Each row of the table is one of 12 films that contain sulfur, and the columns give the work function, band gap, mean nearest-neighbour distance and surface energy. All values come from calculations with PBEsol, run in VASP.

| crystal | crystal structure | film | work function (eV) | band gap (eV) | mean nearest-neighbour distance (Å) | surface energy (J/m²) |
|---|---|---|---|---|---|---|
| Nb2CS(11-20) | P6_3/mmc | 6.5 Å | 4.085 | 0.00 | 2.2254 | 2.234 |
| Nb2SnS(010) | Imm2 | 5.3 Å | 4.276 | 0.00 | 2.5669 | 1.509 |
| ThS(110) | rock salt | 4.0 Å | 3.100 | 0.00 | 2.8134 | 1.448 |
| CeS(110) | rock salt | 9.9 Å | 2.424 | 0.00 | 2.7599 | 1.428 |
| ScS(110) | rock salt | 14.6 Å | 3.129 | 0.00 | 2.5379 | 1.137 |
| Pt6Te5S(010) | Cm | 5.8 Å | 4.655 | 0.00 | 2.5116 | 1.126 |
| EuS(001) | rock salt | 11.4 Å | 2.591 | 0.00 | 2.8211 | 0.591 |
| TaHgS2(11-20) | R-3m | 8.3 Å | 4.715 | 0.00 | 2.4869 | 0.582 |
| Hf3S4(001) | C2/m | 11.2 Å | 3.717 | 0.00 | 2.5148 | 0.542 |
| NiS(101) | P4_2/mmc | 5.7 Å | 5.467 | 0.00 | 2.1238 | 0.479 |
| PtReTe2S2(110) | Imm2 | 15.3 Å | 5.032 | 0.00 | 2.4299 | 0.445 |
| Sn7Se5S2(100) | C2/m | 8.4 Å | 4.621 | 0.00 | 2.7228 | 0.363 |

The largest mean nearest-neighbour distance in the table belongs to EuS(001), at 2.8211 Å. The smallest belongs to NiS(101), at 2.1238 Å. As a general tendency, the mean nearest-neighbour distance is smaller where the work function is larger.

Pt6Te5S(010) and Nb2CS(11-20) go against this tendency. The work function of Pt6Te5S(010) (4.655 eV) is larger than that of Nb2CS(11-20) (4.085 eV), yet its mean nearest-neighbour distance (2.5116 Å) is larger than the mean nearest-neighbour distance of Nb2CS(11-20) (2.2254 Å). Another case is Sn7Se5S2(100), whose work function of 4.621 eV is larger than the 3.717 eV of Hf3S4(001), while its mean nearest-neighbour distance, 2.7228 Å, is larger than the 2.5148 Å of Hf3S4(001).